**Surface energy and minimum direct gap of films with (010) faces**

The table lists the surface energy and minimum direct gap of 12 films with (010) faces, calculated with PBEsol in FLEUR MaX-R8.1.

| crystal | crystal structure | film | surface energy (J/m²) | minimum direct gap (eV) |
|---|---|---|---|---|
| ZrTiO4(010) | P2/c | 11.0 Å | 1.576 | 2.8 |
| Sc3Al2N5(010) | Immm | 8.8 Å | 1.194 | 0.7 |
| Sc2InN3(010) | Immm | 9.1 Å | 1.114 | 1.3 |
| Sc3In2N5(010) | Immm | 9.1 Å | 1.106 | 1.2 |
| YScInN3(010) | Imm2 | 9.4 Å | 1.016 | 1.4 |
| MgSnO2(010) | P2_1/m | 7.0 Å | 0.781 | 1.7 |
| Ba2Sn(010) | Pnma | 11.1 Å | 0.516 | 0.2 |
| Mg2SeS(010) | Pmmn | 21.3 Å | 0.440 | 2.1 |
| GeSnTe2(010) | Cm | 8.6 Å | 0.309 | 0.6 |
| LiAg2Br3(010) | Cmmm | 8.4 Å | 0.171 | 2.7 |
| InI(010) | Cmcm | 18.7 Å | 0.140 | 1.3 |
| InBr(010) | Cmcm | 6.0 Å | 0.126 | 2.3 |

The largest minimum direct gap is found for ZrTiO4(010) and the smallest for Ba2Sn(010), with 2.8 eV and 0.2 eV. The minimum direct gap does not follow the surface energy in any clear way here. Crystals that contain tin, 3 in number, average 0.8 eV in minimum direct gap. The remaining ones average 1.8 eV.